Extinction coefficient at 193 nm, reflectance at 589 nm and refractive index at 193 nm across a set of crystals of the CdI2 type

We calculated the extinction coefficient at 193 nm, reflectance at 589 nm and refractive index at 193 nm of 6 crystals of the CdI2 type with rev-vdW-DF2, using VASP. The results are shown in the table below. The mean atomic mass is given for reference. It follows from the formula and is not something the calculations produce.

```json
[
  {"crystal": "SiO2", "extinction coefficient at 193 nm": 0.03, "reflectance at 589 nm (%)": 8, "refractive index at 193 nm": 2.0, "mean atomic mass (u)": 20.03},
  {"crystal": "SiS2", "extinction coefficient at 193 nm": 2.80, "reflectance at 589 nm (%)": 27, "refractive index at 193 nm": 2.9, "mean atomic mass (u)": 30.74},
  {"crystal": "SiTe2", "extinction coefficient at 193 nm": 2.24, "reflectance at 589 nm (%)": 34, "refractive index at 193 nm": 1.3, "mean atomic mass (u)": 94.43},
  {"crystal": "SiSe2", "extinction coefficient at 193 nm": 2.83, "reflectance at 589 nm (%)": 34, "refractive index at 193 nm": 1.7, "mean atomic mass (u)": 62.01},
  {"crystal": "ZrS2", "extinction coefficient at 193 nm": 2.16, "reflectance at 589 nm (%)": 45, "refractive index at 193 nm": 1.7, "mean atomic mass (u)": 51.78},
  {"crystal": "Se2C", "extinction coefficient at 193 nm": 2.31, "reflectance at 589 nm (%)": 58, "refractive index at 193 nm": 0.4, "mean atomic mass (u)": 56.65}
]
```

There is a tendency in the table: where the reflectance at 589 nm is higher, the refractive index at 193 nm is usually lower. It is a tendency, not a strict law, so some crystals may not follow it. One exception is given by ZrS2 and SiTe2, with values of reflectance at 589 nm of 45 % and 34 % and values of refractive index at 193 nm of 1.7 and 1.3. Here the crystal with the higher reflectance at 589 nm, ZrS2, has the higher refractive index at 193 nm. The reflectance at 589 nm spans a range from 8 % for SiO2 up to 58 % for Se2C. These are the lowest and highest values in the table.